Calculated minimum direct gap and volume per atom for crystals of three elements

Using VASP with r2SCAN+rVV10, we computed the minimum direct gap and volume per atom of 8 crystals of three elements. The table summarizes the results.

```
crystal,minimum direct gap (eV),volume per atom (Å³)
GeSb4Te7 (P-3m1),0.4,31.78
TiSn2S6 (P-31m),0.6,22.12
MgSnSe2 (P4/nmm),0.8,28.84
ZrSnS4 (C2/m),0.9,23.16
Al4InSb5 (R3m),1.2,30.35
WMo3S8 (P-6m2),1.6,18.06
NaInS2 (R-3m),2.5,20.63
Y2Ti2O7 (Fd-3m),3.3,11.65
```

The largest volume per atom in the table belongs to GeSb4Te7 (31.78 Å³), the smallest to Y2Ti2O7 (11.65 Å³). Crystals with a larger minimum direct gap tend to have a smaller volume per atom. Despite a minimum direct gap of 1.2 eV, larger than the 0.6 eV of TiSn2S6, Al4InSb5 has a volume per atom of 30.35 Å³, which is larger than the 22.12 Å³ of TiSn2S6.